Listed here are 9 crystals of space group Cm together with their Young's modulus, maximum zone-centre phonon frequency without LO shift, minimum optical phonon frequency and density, each obtained from a PET-MAD-S 1.6 calculation in UPET.

```
crystal,Young's modulus (GPa),"max. phonon at Γ, no LO shift (cm⁻¹)",min. optical phonon at Γ (cm⁻¹),density (g/cm³)
CsNa3Se6,25.97,257.2,31,3.89
Ga2In4As3P3,84.94,327.7,47,5.05
Al3In3As5P,84.26,385.0,48,4.58
MgCd2HgSe4,42.04,285.1,26,5.60
Zr3NbMo2N6,377.54,597.3,125,7.75
GaIn2BiSb2,56.48,201.9,42,6.13
TaNbMo3,206.00,226.5,132,11.24
YAlGa2N4,163.63,744.2,118,5.08
HfNb,78.97,189.7,45,11.15
```

Where the Young's modulus is higher, the minimum optical phonon frequency is mostly higher as well. For Ga2In4As3P3 (Young's modulus 84.94 GPa, minimum optical phonon frequency 47 cm⁻¹) and Al3In3As5P (Young's modulus 84.26 GPa, minimum optical phonon frequency 48 cm⁻¹), the tendency fails: the higher Young's modulus belongs to Ga2In4As3P3, yet its minimum optical phonon frequency is lower. Of all entries, MgCd2HgSe4 has the lowest minimum optical phonon frequency at 26 cm⁻¹, and TaNbMo3 the highest at 132 cm⁻¹. These results do not establish that every crystal listed can be made. Some of them are known only from calculations.